This table summarizes band gap and formation energy of 6 crystals of space group P2, as computed at the r2SCAN level with GPAW. The mean atomic mass is not a calculated result but follows from the formula.

| crystal | band gap (eV) | mean atomic mass (u) | formation energy (eV/atom) |
|---|---|---|---|
| ZrHf2SiO8 | 4.24 | 50.36 | −3.396 |
| NbSiGeO6 | 0.00 | 32.18 | −2.270 |
| ZrHfTi2Si4Ge4 | 0.00 | 64.03 | −0.448 |
| ZrTaMoSi6 | 0.00 | 59.63 | −0.444 |
| ZrTaVSi6 | 0.00 | 54.63 | −0.431 |
| ZrTiWSi6 | 0.00 | 54.60 | −0.422 |

Where the formation energy is higher, the band gap is usually smaller. Among all entries, ZrTiWSi6 has the highest formation energy at −0.422 eV/atom, while ZrHf2SiO8 has the lowest at −3.396 eV/atom.